Calculated effective electron masses of crystals that contain potassium

For 11 crystals that contain potassium, the table gives the effective electron masses as we calculate them with PBE, using VASP 6.6.1. We relax the crystal structures with PBEsol before these calculations. The mean atomic mass does not come from the calculations: it follows from the formula.

| crystal | structure | electron mass (mₑ) | mean atomic mass (u) |
|---|---|---|---|
| KAlAgF5 | Pmmm | 0.655 | 33.62 |
| K2Si2O5 | I4_1/a | 0.520 | 23.82 |
| K2PdC2 | P-3m1 | 0.377 | 41.73 |
| K3Ta2NbO9 | P4/mmm | 0.390 | 47.74 |
| KNaNb2O6 | R3 | 0.692 | 34.39 |
| K2GeAs2 | Ibam | 1.105 | 60.13 |
| K2Na3F5 | I4/mmm | 0.584 | 24.22 |
| K2Na3Br5 | I4/mmm | 0.351 | 54.67 |
| RbK3Na4Se4 | P-43m | 0.281 | 50.88 |
| K2PbO3 | Cmcm | 0.459 | 55.57 |
| KNaPdH4 | I-4m2 | 0.615 | 24.65 |

Sorting by mean atomic mass leaves the effective electron mass without a clear pattern. The effective electron mass ranges from 0.281 mₑ for RbK3Na4Se4 to 1.105 mₑ for K2GeAs2.